Using GPAW 26.7.0 with r2SCAN, the band gap and formation energy were computed for 6 crystals of space group P31m that contain sulfur. The table below summarises the results. No calculation was needed for the mean atomic mass, which was derived from the formula of each crystal.

```
crystal,mean atomic mass (u),band gap (eV),formation energy (eV/atom)
Zn3SiGe2C3S3,41.8,1.80,-0.140
ZnBe5Cd3Hg3S12,59.8,1.24,-0.736
Cd12TeSe2S9,80.1,0.93,-0.773
Mg5Cd6HgTe6S6,81.4,0.90,-0.850
Cd3Te2S,104.1,0.83,-0.619
MgCd6Hg5Te6S6,110.8,0.00,-0.503
```

The largest band gap in the table was that of Zn3SiGe2C3S3 (1.80 eV), and the smallest was that of MgCd6Hg5Te6S6 (0.00 eV). When the crystals were arranged by mean atomic mass, they stood in reverse order of band gap, with no exceptions.